Table of bulk modulus, formation energy and elastic constant C44 for crystals of space group P4/mmm

For 16 crystals of space group P4/mmm, the bulk modulus, formation energy and elastic constant C44 were calculated with MACE-MPA-0, using MACE, and are summarised in the table.

| crystal | bulk modulus (GPa) | formation energy (eV/atom) | C44 (GPa) |
|---|---|---|---|
| NbWSi4 | 246.2 | -0.42 | 156 |
| LuAl2BiO6 | 189.5 | -2.72 | 129 |
| Fe6CoPt5 | 216.8 | -0.19 | 113 |
| Ba2NbAlO6 | 143.9 | -2.96 | 107 |
| Cr6IrRuN2 | 243.6 | -0.26 | 91 |
| CoMoSi4 | 236.8 | -0.27 | 70 |
| Mn6InGeC2 | 134.2 | -0.11 | 70 |
| La2Al8Ru | 79.9 | -0.40 | 61 |
| Co4Ni4CN | 209.7 | 0.15 | 58 |
| YTiSO2 | 130.9 | -2.46 | 24 |
| CoPtSn4 | 87.3 | -0.28 | 24 |
| Li2SnPb | 30.6 | -0.29 | 20 |
| Cd2AgCCl | 67.2 | 0.29 | 14 |
| BaYAu2O5 | 92.7 | -1.61 | 11 |
| Mn6Zn2SeC | 96.0 | 0.36 | 10 |
| LiInS | 26.1 | -0.54 | 2 |

The highest elastic constant C44 in the table is found for NbWSi4 (156 GPa), the lowest for LiInS (2 GPa). A higher bulk modulus mostly goes with a higher elastic constant C44. The tendency does not hold for Cr6IrRuN2 compared with LuAl2BiO6. With bulk modulus values of 243.6 GPa and 189.5 GPa, their elastic constants C44 are 91 GPa and 129 GPa, so the elastic constant C44 of Cr6IrRuN2 is lower. A mean elastic constant C44 of 99 GPa is obtained for the 3 crystals that contain aluminium, compared with 51 GPa for the rest.